Listed below are 10 point defects in crystals that contain indium together with their substitution energy and density of states near the Fermi level, as calculated with PBE using Quantum ESPRESSO 7.5.

| crystal | crystal structure | defect | substitution energy (eV) | DOS within 0.4 eV of the Fermi level (states/eV per atom) |
|---|---|---|---|---|
| KIn4 | I4/mmm | Cs-doped, cell of 25 atoms | 0.08 | 0.4 |
| AlInBAs3 | P3m1 | Cd-doped, cell of 24 atoms | 0.30 | 0.1 |
| InN | rock salt | O-doped, cell of 32 atoms | -2.94 | 0.1 |
| InAuSb2 | R3m | Sn-doped, cell of 28 atoms | -0.32 | 0.6 |
| Li4La2InTl | R-3m | Si-doped, cell of 32 atoms | -0.03 | 0.3 |
| CaIn2 | P6_3/mmc | La-doped, cell of 36 atoms | -0.15 | 0.3 |
| Sr2GaIn2Pb | P3m1 | Al-doped, cell of 24 atoms | 0.28 | 0.5 |
| LaIn3 | Cu3Au type | Y-doped, cell of 32 atoms | 0.29 | 0.5 |
| GaInSbP | R3m | Zn-doped, cell of 28 atoms | -0.32 | 0.2 |
| InPd5As | P4/mmm | Sb-doped, cell of 28 atoms | 0.22 | 0.2 |

Within this set, the density of states near the Fermi level does not follow the substitution energy in any clear way. The defects are neutral, and their energies refer to atoms exchanged with the pure elements.